Calculated values of mean nearest-neighbour distance and minimum direct gap across crystals of space group Pnma that contain oxygen

For 7 crystals of space group Pnma that contain oxygen, we calculated the mean nearest-neighbour distance and minimum direct gap with rSCAN, using VASP, and the results are collected in the table below. Unlike the other columns, the mean atomic mass comes from the formula rather than from the calculations.

| crystal | mean nearest-neighbour distance (Å) | mean atomic mass (u) | minimum direct gap (eV) |
|---|---|---|---|
| AlHO2 | 1.3710 | 15 | 6.7 |
| YHO2 | 1.4826 | 30 | 5.4 |
| ScHO2 | 1.4436 | 19 | 5.2 |
| GaHO2 | 1.3914 | 26 | 4.4 |
| HfO2 | 2.1261 | 70 | 3.9 |
| TiO2 | 1.8314 | 27 | 3.7 |
| TiSO5 | 1.5510 | 23 | 2.6 |

Of all the entries, AlHO2 reaches the largest minimum direct gap, 6.7 eV, whereas TiSO5 shows the smallest, 2.6 eV. There is a broad tendency for the minimum direct gap to be smaller in crystals whose mean nearest-neighbour distance is larger. The trend does not hold for YHO2 and GaHO2. Although the mean nearest-neighbour distance of YHO2, 1.4826 Å, is larger than that of GaHO2, 1.3914 Å, its minimum direct gap is larger, at 5.4 eV against 4.4 eV. The mean nearest-neighbour distance of AlHO2 (1.3710 Å) is close to that of GaHO2 (1.3914 Å), whereas their minimum direct gap is clearly different (6.7 eV and 4.4 eV). For the 4 crystals that contain hydrogen, the mean minimum direct gap comes to 5.4 eV, against 3.4 eV for all others.